Calculated density and volume per atom of crystals of space group P2_1/c

The table lists the density and volume per atom of 7 crystals of space group P2_1/c, calculated with PET-OMat-S in UPET. The column for mean atomic mass is derived from the formula alone.

```
crystal	mean atomic mass (u)	density (g/cm³)	volume per atom (Å³)
ScOF	26.7	3.76	11.8
TiCo2NiSi2	46.8	6.37	12.2
La2CoRuO6	53.4	6.98	12.7
ZnAg2O2	62.6	6.92	15.0
CoCuTe4	105.5	7.72	22.7
SrGa2As2	75.4	5.00	25.1
K3GaTe3	81.4	3.33	40.6
```

The largest volume per atom in the table belongs to K3GaTe3 (40.6 Å³), the smallest to ScOF (11.8 Å³). Crystals with a higher mean atomic mass mostly have a larger volume per atom as well, though not without exception. CoCuTe4 has a higher mean atomic mass than SrGa2As2 (105.5 u against 75.4 u), yet its volume per atom is smaller: 22.7 Å³ against 25.1 Å³.